### Point defects in crystals that contain arsenic compared by distance to the site's neighbours and change in volume per atom

Calculations with PBE+D3 in CP2K give the distance to the site's neighbours and change in volume per atom of 8 point defects in crystals that contain arsenic, collected in the table below.

| crystal | crystal structure | defect | mean distance to neighbours (Å) | change in volume (%) |
|---|---|---|---|---|
| Al4AsP3 | Amm2 | 25% Pb | 2.7001 | 10.138 |
| GaInAs2 | R3m | 25% Zn, −1% biaxial strain in the (0001) plane | 2.4607 | -1.818 |
| GaAlAs2 | Cm | 6.25% Se, −0.8% biaxial strain in the (100) plane | 2.5530 | 0.311 |
| Al2GaAs3 | I-4m2 | 16.7% S | 2.4619 | -0.636 |
| Al6As | R-3m | 8.33% Ge | 2.6241 | 0.594 |
| Ga2InAsP2 | P3m1 | 25% Si | 2.5032 | 1.276 |
| AlInSbAs | R3m | Se-doped, cell of 28 atoms | 2.7311 | 1.131 |
| Al2GaAsP2 | P3m1 | Zn-doped, cell of 24 atoms | 2.4267 | -0.426 |

Al4AsP3 with 25% Pb tops the list for change in volume per atom with 10.138 %, while GaInAs2 with 25% Zn comes last with -1.818 %. By and large, the larger the change in volume per atom, the larger the distance to the site's neighbours. Not every pair fits. With a change in volume per atom of 1.276 %, Ga2InAsP2 with 25% Si is ahead of Al6As with 8.33% Ge at 0.594 %, but its distance to the site's neighbours of 2.5032 Å is smaller than the 2.6241 Å of Al6As with 8.33% Ge. Split the table in two. The 5 crystals that contain gallium average -0.259 % in change in volume per atom, the remainder 3.954 %.